## Results for films that contain titanium: density of states near the Fermi level, work function and surface energy

Below are 14 films that contain titanium with their density of states near the Fermi level, work function and surface energy. All values were calculated with PBEsol in VASP 6.6.1.

```
crystal          crystal structure    film  DOS within 0.2 eV of the Fermi level (states/eV per atom)  work function (eV)  surface energy (J/m²)
TiFe(110)                CsCl type   4.1 Å                                                      1.389                4.34                  2.682
TiAlW(001)                    Fmm2  14.0 Å                                                      1.111                4.53                  2.325
ZrTiNiSi3(010)                Amm2   5.6 Å                                                      1.040                4.39                  2.055
Ti2NiPtSi2(010)             P2_1/m   5.6 Å                                                      1.001                4.58                  2.654
TiNbSi4(100)                  Pmma   3.6 Å                                                      0.712                4.43                  1.889
Ti4Al2CN(10-10)              P-3m1  13.0 Å                                                      0.644                3.80                  2.821
TiTaAl4(010)                  Amm2   5.8 Å                                                      0.624                4.37                  1.977
TiNiSi2(100)                  Pmmn   9.6 Å                                                      0.582                4.60                  1.517
TiNbN2(11-20)                P-6m2   7.3 Å                                                      0.541                4.01                  2.868
Ti2WSi6(001)                  C222  19.4 Å                                                      0.517                3.81                  2.230
TiVC2(110)                  P4/mmm  10.5 Å                                                      0.441                4.13                  1.566
TiNbCN(11-20)                  R3m   6.1 Å                                                      0.428                3.83                  3.167
Ti2CrN3(010)                  Immm   8.3 Å                                                      0.391                3.43                  1.309
ZrTi2N3(100)                  C2/m  19.6 Å                                                      0.378                2.57                  1.269
```

Of all the crystals here, TiFe(110) has the highest density of states near the Fermi level (1.389 states/eV per atom) and ZrTi2N3(100) the lowest (0.378 states/eV per atom). The table suggests that the work function tends to be larger in crystals whose density of states near the Fermi level is higher, at least as a rule.

Take TiFe(110) and TiNiSi2(100), which do not fit: the density of states near the Fermi level of TiFe(110) is higher (1.389 states/eV per atom, against 0.582 states/eV per atom for TiNiSi2(100)), whilst its work function is smaller (4.34 eV, against 4.60 eV). Averaged over the 5 crystals that contain nitrogen, the density of states near the Fermi level is 0.476 states/eV per atom. For the others it is 0.824 states/eV per atom.